### Mean nearest-neighbour distance and ionisation energy across films with (100) faces that contain sulfur

This page collects the calculated mean nearest-neighbour distance and ionisation energy of 11 films with (100) faces that contain sulfur, obtained with PBE in Quantum ESPRESSO.

| crystal | crystal structure | film | mean nearest-neighbour distance (Å) | ionisation energy (eV) |
|---|---|---|---|---|
| BaS2(100) | Cmmm | 4.3 Å | 2.4114 | 4.0 |
| Pb6SeS5(100) | C2/m | 6.4 Å | 2.6886 | 4.3 |
| CuBiSCl2(100) | Cmcm | 6.0 Å | 2.4229 | 5.9 |
| NaBiSeS(100) | Pmn2_1 | 4.2 Å | 2.7380 | 4.4 |
| SnPb4SeS4(100) | I4mm | 6.4 Å | 2.6694 | 4.4 |
| Ba4In2Te2S5(100) | P4/mbm | 12.7 Å | 2.7603 | 4.9 |
| Pb4TeS3(100) | C2/m | 7.1 Å | 2.7750 | 5.2 |
| Pb5SeS4(100) | C2/m | 18.5 Å | 2.8509 | 4.6 |
| Zn4CdS5(100) | I-4m2 | 7.8 Å | 2.3252 | 6.0 |
| Pb3SeS2(100) | C2/m | 6.4 Å | 2.7400 | 4.4 |
| PdPtS2(100) | P2/m | 21.4 Å | 2.3178 | 5.4 |

Zn4CdS5(100) has the highest ionisation energy in the table, 6.0 eV, and BaS2(100) the lowest ionisation energy, 4.0 eV. There is no clear link between mean nearest-neighbour distance and ionisation energy here. The 5 crystals that contain selenium have a mean ionisation energy of 4.4 eV, the others one of 5.2 eV. Similar mean nearest-neighbour distance does not mean similar ionisation energy: BaS2(100) and CuBiSCl2(100) have 2.4114 Å and 2.4229 Å, but 4.0 eV and 5.9 eV.